### Crystals of space group P-6m2: calculated mean nearest-neighbour distance, Debye temperature and longitudinal speed of sound

Calculations with PBEsol in the unnamed code yielded the mean nearest-neighbour distance, Debye temperature and longitudinal speed of sound of 11 crystals of space group P-6m2, which are listed below.

```
crystal    mean nearest-neighbour distance (Å)  elastic Debye temperature (K)  longitudinal speed of sound (km/s)
AlInP2                                   2.457                            246                               4.989
SrMgSi                                   2.902                            319                               4.958
BaSrO2                                   2.609                            322                               4.761
Cr3Ge2                                   2.329                            437                               6.261
Sc2GaN3                                  2.079                            576                               7.726
Ta3Nb2N5                                 2.213                            665                               7.391
ZrNb2MoN4                                2.177                            677                               8.073
W3Mo2C5                                  2.186                            711                               7.719
Ta2Nb2VN5                                2.177                            713                               7.834
Nb2MoCN2                                 2.185                            735                               8.447
Nb4MoC2N3                                2.203                            742                               8.527
```

The data suggest that the longitudinal speed of sound is generally higher in crystals whose Debye temperature is higher. Not all crystals follow this pattern. The Debye temperature is higher for BaSrO2 (322 K) than for AlInP2 (246 K), whereas the longitudinal speed of sound of BaSrO2 (4.761 km/s) is lower than that of AlInP2 (4.989 km/s). Among the crystals considered, Nb4MoC2N3 has the highest longitudinal speed of sound (8.527 km/s) and BaSrO2 the lowest (4.761 km/s).